The table below has 13 crystals of space group P6_3mc that contain carbon in it. The columns are formation energy and lattice parameter a. None of it is measured. It all comes from PET-OMAD-S runs in UPET 0.3.1.

\begin{tabular}{lrr}
\hline
crystal & formation energy (eV/atom) & a (Å) \\
\hline
NbSiC2 & 0.1164 & 3.21 \\
VGaC2 & 0.4068 & 3.28 \\
WSiC2 & 0.2934 & 3.09 \\
SiC & -0.2714 & 3.08 \\
NbInC2 & 0.5501 & 3.58 \\
VInC2 & 0.6594 & 3.43 \\
TaInC2 & 0.5090 & 3.56 \\
SnC & 0.7551 & 3.56 \\
TaC & -0.0613 & 3.40 \\
TiAlWC & -0.5137 & 2.99 \\
MoSiC2 & 0.2730 & 3.08 \\
NbAlWC & -0.3188 & 3.05 \\
TaGeC2 & 0.3553 & 3.29 \\
\hline
\end{tabular}

Put the formation energy next to the lattice parameter a. Mostly, when one goes up, so does the other. Here's an exception. The formation energy of WSiC2, 0.2934 eV/atom, is higher than the -0.0613 eV/atom of TaC. Even so, the lattice parameter a of WSiC2 is smaller: 3.09 Å, where TaC has 3.40 Å. Mean lattice parameter a: 3.52 Å for the 3 crystals that contain indium, 3.20 Å for the others. Look at VInC2 3.43 Å, NbInC2 3.58 Å, TaInC2 3.56 Å. One element walking down its group. The lattice parameter a changes direction along the way.